## Crystals that contain sulfur: density, minimum optical phonon frequency and lattice thermal conductivity at 300 K

Calculations with PET-MAD-S 1.6 in UPET 0.3.1 were carried out for 6 crystals that contain sulfur. The table gives the resulting density, minimum optical phonon frequency and lattice thermal conductivity at 300 K.

```
crystal      structure  density (g/cm³)  min. optical phonon at Γ (cm⁻¹)  lattice thermal conductivity at 300 K (W/(m K))
Zn4SeS3           Pmm2              4.5                               70                                            19.42
Mg2Zn3SeS4       I-4m2              3.5                               60                                            14.51
NaNbS2        P6_3/mmc              4.2                               57                                            14.10
ScBS3             R-3c              2.6                               90                                             5.47
CuAsS2            Pnma              4.2                               30                                             2.83
Zn3Hg3Se2S4       P3m1              6.3                               21                                             1.27
```

The highest minimum optical phonon frequency in the table belongs to ScBS3, at 90 cm⁻¹. The lowest belongs to Zn3Hg3Se2S4, at 21 cm⁻¹. In most cases, a crystal with a higher minimum optical phonon frequency also has a higher lattice thermal conductivity at 300 K. ScBS3 and Mg2Zn3SeS4 run against this tendency. ScBS3 has the higher minimum optical phonon frequency of the two (90 cm⁻¹ against 60 cm⁻¹), yet its lattice thermal conductivity at 300 K is lower (5.47 W/(m K) against 14.51 W/(m K)).